Maximum shift of a host atom and gap between filled and empty levels of oxygen interstitials in crystals that contain oxygen

Each row holds one of 14 oxygen interstitials in crystals that contain oxygen, together with its maximum shift of a host atom and gap between filled and empty levels. The values come from r2SCAN calculations run in the unnamed code.

| crystal | crystal structure | defect | max. shift of a host atom (Å) | gap between filled and empty levels (eV) |
|---|---|---|---|---|
| MgO | rock salt | O interstitial, cell of 55 atoms | 0.694 | 5.08 |
| Al2O3 | C2/m | O interstitial, cell of 61 atoms | 0.336 | 4.88 |
| BaSnP2O8 | C2/m | O interstitial, cell of 37 atoms | 1.044 | 4.74 |
| KBe2BO3F2 | R32 | O interstitial, cell of 37 atoms | 0.451 | 4.71 |
| SnSiO4 | C222_1 | O interstitial, cell of 25 atoms | 1.024 | 3.12 |
| LiNO3 | R-3c | O interstitial, cell of 31 atoms | 0.390 | 2.77 |
| SrTiO3 | I4/mcm | O interstitial, cell of 41 atoms | 0.705 | 2.29 |
| MoO3 | Pnna | O interstitial, cell of 33 atoms | 0.693 | 1.82 |
| SnO2 | P4_2/mnm | O interstitial, cell of 25 atoms | 0.720 | 1.79 |
| Rb2IBrO6 | R3m | O interstitial, cell of 31 atoms | 0.746 | 1.76 |
| MgNiO3 | R-3 | O interstitial, cell of 41 atoms | 0.755 | 1.48 |
| KBa4Sb3O | I4/mcm | O interstitial, cell of 37 atoms | 0.271 | 1.34 |
| MgZn2Cd3O6 | P3m1 | O interstitial, cell of 37 atoms | 0.585 | 0.63 |
| PbO2 | Pbcn | O interstitial, cell of 25 atoms | 0.470 | 0.03 |

Sorting the entries by gap between filled and empty levels does not put them in any recognisable order of maximum shift of a host atom. Of the entries, 3 contain tin. Their mean maximum shift of a host atom is 0.929 Å, while the remaining crystals average 0.554 Å. With gap between filled and empty levels values of 4.74 eV and 4.71 eV, the O interstitial in BaSnP2O8 and the O interstitial in KBe2BO3F2 are almost alike in this respect. Their maximum shift of a host atom, however, differs clearly, at 1.044 Å and 0.451 Å.